Calculations with LDA, run in the unnamed code, provide the volume per atom, lattice parameter c, density and maximum zone-centre phonon frequency without LO shift of the 9 crystals of space group P6_3mc below.

\begin{tabular}{lrrrr}
\hline
crystal & volume per atom (Å³) & c (Å) & density (g/cm³) & max. phonon at Γ, no LO shift (cm⁻¹) \\
\hline
TaVC2 & 11.711 & 8.7789 & 9.07 & 702.9 \\
TaGeC2 & 12.834 & 11.2175 & 8.98 & 652.7 \\
WSiC2 & 11.323 & 11.1163 & 8.65 & 791.1 \\
TaSiC2 & 11.938 & 10.9035 & 8.10 & 725.1 \\
HfSiC2 & 12.680 & 10.6570 & 7.55 & 848.4 \\
NbSiC2 & 11.920 & 11.0061 & 5.05 & 717.8 \\
ZrSiC2 & 12.916 & 10.7561 & 4.61 & 835.1 \\
TiSiC2 & 11.281 & 10.1767 & 3.68 & 802.3 \\
H4NF & 9.573 & 7.0380 & 1.07 & 3057.7 \\
\hline
\end{tabular}

The maximum zone-centre phonon frequency without LO shift and the density mostly run in opposite directions: a higher maximum zone-centre phonon frequency without LO shift usually comes with a lower density. One exception involves WSiC2 and NbSiC2. The maximum zone-centre phonon frequency without LO shift of WSiC2 (791.1 cm⁻¹) exceeds that of NbSiC2 (717.8 cm⁻¹), while its density (8.65 g/cm³) is higher than that of NbSiC2 (5.05 g/cm³). WSiC2 and TiSiC2 have nearly the same maximum zone-centre phonon frequency without LO shift (791.1 cm⁻¹ and 802.3 cm⁻¹) but clearly different densities (8.65 g/cm³ and 3.68 g/cm³). LDA tends to give slightly smaller volumes than measurement, and correspondingly slightly higher densities.